Calculated effective hole mass and minimum direct gap for a set of crystals of space group R32 that contain oxygen

For 6 crystals of space group R32 that contain oxygen, effective hole mass and minimum direct gap were calculated with PBE in CP2K and are tabulated below. Geometries come from an earlier relaxation with PBEsol. Unlike the other columns, the mean atomic mass is fixed by the formula alone.

```
crystal	hole mass (mₑ)	mean atomic mass (u)	minimum direct gap (eV)
BaHfAl2O6	1.1	46.6	3.3
ScAlO3	1.3	24.0	4.5
ScInO3	1.4	41.6	3.1
LiNb2AgO6	1.9	39.7	1.3
YTlO3	1.9	68.3	1.4
KLiTa2O6	2.2	50.4	2.6
```

A larger minimum direct gap tends to go with a smaller effective hole mass. KLiTa2O6 and LiNb2AgO6 run against this trend. The minimum direct gap of KLiTa2O6 is larger (2.6 eV against 1.3 eV), but its effective hole mass is larger (2.2 mₑ against 1.9 mₑ). The effective hole mass ranges from 1.1 mₑ for BaHfAl2O6 to 2.2 mₑ for KLiTa2O6. Some of these crystals exist only on paper, and calculations of this kind do not show whether all can be made.